Calculated maximum gap near the Fermi level and maximum atomic spin moment of 6 point defects in crystals that contain barium are given below. Method: PBE. Program: VASP.

```
crystal      crystal structure                                               defect  max. gap near the Fermi level (eV)  max. spin moment of an atom (μB)
BaSrF4                  Pmn2_1  F vacancy (next to 1 Ba and 2 Sr), cell of 23 atoms                                 4.9                             0.058
BaZrO3        cubic perovskite                                             4.17% As                                 1.5                             0.325
BaSiN2                    Cmce                            C-doped, cell of 32 atoms                                 2.1                             0.299
Ba4Ti2PtO10               Cmce                    Li interstitial, cell of 35 atoms                                 1.0                             0.531
Ba4In2Te2S5             P4/mbm                         In vacancy, cell of 25 atoms                                 1.4                             0.346
BaPdF4                  I4/mcm                     H interstitial, cell of 25 atoms                                 1.6                             0.836
```

The maximum gap near the Fermi level of the F vacancy in BaSrF4, 4.9 eV, is the largest in the table. That of the Li interstitial in Ba4Ti2PtO10, 1.0 eV, is the smallest. Crystals with a larger maximum atomic spin moment mostly have a smaller maximum gap near the Fermi level. The tendency does not hold for the H interstitial in BaPdF4 and the In vacancy in Ba4In2Te2S5. Although the maximum atomic spin moment of the H interstitial in BaPdF4 (0.836 μB) is larger than that of the In vacancy in Ba4In2Te2S5 (0.346 μB), its maximum gap near the Fermi level (1.6 eV) is larger than that of the In vacancy in Ba4In2Te2S5 (1.4 eV).